# Table of band gaps for crystals of space group P-42m that contain nitrogen

Below are the band gaps of 6 crystals of space group P-42m that contain nitrogen. These were computed, not measured. We used rSCAN as run in GPAW 26.7.0. A prior relaxation with PBE supplied the crystal structures. The mean atomic mass came from the formula alone, not from the calculations.

| crystal | mean atomic mass (u) | band gap (eV) |
|---|---|---|
| GaInB2N4 | 32.8 | 2.155 |
| Al2GaInN4 | 36.8 | 2.267 |
| Sc2GaInN4 | 41.3 | 1.918 |
| AlGa6InN8 | 42.0 | 1.889 |
| YGa6InN8 | 45.9 | 1.559 |
| Y2GaInN4 | 52.3 | 0.799 |

The largest band gap belonged to Al2GaInN4. It came to 2.267 eV. The smallest belonged to Y2GaInN4, at 0.799 eV. We saw a tendency in the table. Where the band gap was larger, the mean atomic mass was mostly lower. Al2GaInN4 went against this. Its band gap was larger than that of GaInB2N4 (2.267 eV against 2.155 eV). Yet its mean atomic mass was higher: 36.8 u against 32.8 u.